### Volume per atom and elastic constant C11 of crystals of four elements

Calculations with MACE-MPA-0 in MACE 0.3.16 gave the volume per atom and elastic constant C11 of 8 crystals of four elements. The table below shows the results.

| crystal | volume per atom (Å³) | C11 (GPa) |
|---|---|---|
| NaPtRhBi (F-43m) | 18.42 | 92 |
| InAuPd3Sn (P3m1) | 17.66 | 157 |
| AlInCu2O4 (P-3m1) | 12.27 | 173 |
| MgZnCuO3 (P3m1) | 12.23 | 183 |
| EuSnSO2 (P4/mmm) | 17.21 | 234 |
| NdGdV2O6 (P4/mmm) | 12.11 | 282 |
| TiV2Si2C5 (R3m) | 11.51 | 328 |
| TaNb2MoC3 (R3m) | 12.14 | 485 |

The volume per atom and the elastic constant C11 tend to move in opposite directions. A larger volume per atom usually goes with a lower elastic constant C11. EuSnSO2 and AlInCu2O4 are an exception. EuSnSO2 has the larger volume per atom (17.21 Å³ against 12.27 Å³). Yet its elastic constant C11 is higher, at 234 GPa against 173 GPa. NaPtRhBi has the largest volume per atom in the table (18.42 Å³). The smallest belongs to TiV2Si2C5 (11.51 Å³).